The table covers 12 crystals of space group P6_3/mmc. Their density and mean nearest-neighbour distance were obtained from calculations with PET-OMAD-S+D3(BJ) in UPET 0.3.1. The column for mean atomic mass is derived from the formula alone.

| crystal | density (g/cm³) | mean nearest-neighbour distance (Å) | mean atomic mass (u) |
|---|---|---|---|
| C | 3.57 | 1.53 | 12.0 |
| Li2CO3 | 2.23 | 1.60 | 12.3 |
| Ag2CO3 | 5.89 | 1.68 | 46.0 |
| SiC | 2.16 | 1.78 | 20.0 |
| GeC | 4.09 | 1.85 | 42.3 |
| CuScO2 | 4.75 | 1.88 | 35.1 |
| AlInO3 | 5.85 | 1.93 | 38.0 |
| Sr3ReH7 | 4.83 | 2.01 | 41.5 |
| WO2 | 10.49 | 2.03 | 71.9 |
| YAuO2 | 8.36 | 2.06 | 79.5 |
| Ti4AlN3 | 5.05 | 2.14 | 32.6 |
| WSe2 | 10.05 | 2.51 | 113.9 |

The density follows the mean nearest-neighbour distance in most cases: a larger mean nearest-neighbour distance, a higher density. Compare CuScO2 and Ag2CO3: mean nearest-neighbour distance 1.88 Å and 1.68 Å, density 4.75 g/cm³ and 5.89 g/cm³. Despite the larger mean nearest-neighbour distance, CuScO2 has the lower density.

Likewise, SiC has a larger mean nearest-neighbour distance than C (1.78 Å vs. 1.53 Å) but the lower density of the two (2.16 g/cm³ vs. 3.57 g/cm³). The mean nearest-neighbour distance of Sr3ReH7 (2.01 Å) is close to that of WO2 (2.03 Å). Their densities, 4.83 g/cm³ and 10.49 g/cm³, are not.